## Calculated volume per atom and formation energy for crystals that contain hafnium

Calculations with mBEEF in VASP gave the volume per atom and formation energy for 7 crystals that contain hafnium, which are tabulated below. Unlike the other columns, the mean atomic mass was derived from the formula rather than calculated.

| crystal | structure | volume per atom (Å³) | mean atomic mass (u) | formation energy (eV/atom) |
|---|---|---|---|---|
| HfTaO4 | P-42_1m | 12.018 | 70.6 | -3.1866 |
| HfNbO4 | P-42_1m | 12.091 | 55.9 | -3.1988 |
| Hf6Ta | I4/mmm | 20.808 | 178.8 | 0.1307 |
| Hf5NbB4 | P4/m | 13.854 | 102.9 | -0.4830 |
| HfNb5B4 | P4/m | 12.672 | 68.6 | -0.5946 |
| HfVO4 | P-42_1m | 11.077 | 48.9 | -3.1713 |
| Hf2Nb4C3 | C2/m | 14.441 | 85.0 | -0.5986 |

The volume per atom ranged from 11.077 Å³ for HfVO4 to 20.808 Å³ for Hf6Ta. A larger volume per atom was, as a rule, accompanied by a higher mean atomic mass. The comparison of HfNbO4 with HfTaO4 ran counter to this: a volume per atom of 12.091 Å³ against 12.018 Å³ came with a mean atomic mass of 55.9 u against 70.6 u, so the mean atomic mass of HfNbO4 was lower. The volume per atom did not vary monotonically down the group in the series HfVO4 11.077 Å³, HfNbO4 12.091 Å³, HfTaO4 12.018 Å³.